## The elastic constant C13, transverse speed of sound and shear modulus of crystals of three elements from calculation

For 9 crystals of three elements I computed the elastic constant C13, transverse speed of sound and shear modulus with SevenNet-l3i5. The calculations were carried out in SevenNet, and the table summarizes the results.

| crystal | structure | C13 (GPa) | transverse speed of sound (km/s) | shear modulus (GPa) |
|---|---|---|---|---|
| VAl3O6 | R-3 | 132.3 | 5.04 | 104 |
| LiAlO2 | R-3m | 35.7 | 5.25 | 91 |
| Co2Ni2Pd | R-3m | 108.9 | 2.90 | 81 |
| HfCoPt6 | P4/mmm | 199.6 | 2.04 | 78 |
| Ta2Al3Co | R-3m | 113.2 | 2.85 | 77 |
| Ni2AgSn2 | P3m1 | 70.8 | 1.78 | 28 |
| Na2BeO2 | I4/mmm | 24.1 | 3.21 | 23 |
| SrLiAl | P6_3/mmc | 11.9 | 2.31 | 13 |
| GaSbO4 | P3_121 | 13.2 | 1.68 | 12 |

As a rule, though not without exception, a crystal with a higher shear modulus also has a higher elastic constant C13 here. An exception is LiAlO2: its shear modulus of 91 GPa is higher than that of Ta2Al3Co (77 GPa), but its elastic constant C13 is lower, 35.7 GPa compared with 113.2 GPa. Although the shear modulus is almost equal for HfCoPt6 (78 GPa) and Ta2Al3Co (77 GPa), the elastic constant C13 is 199.6 GPa for the former and 113.2 GPa for the latter.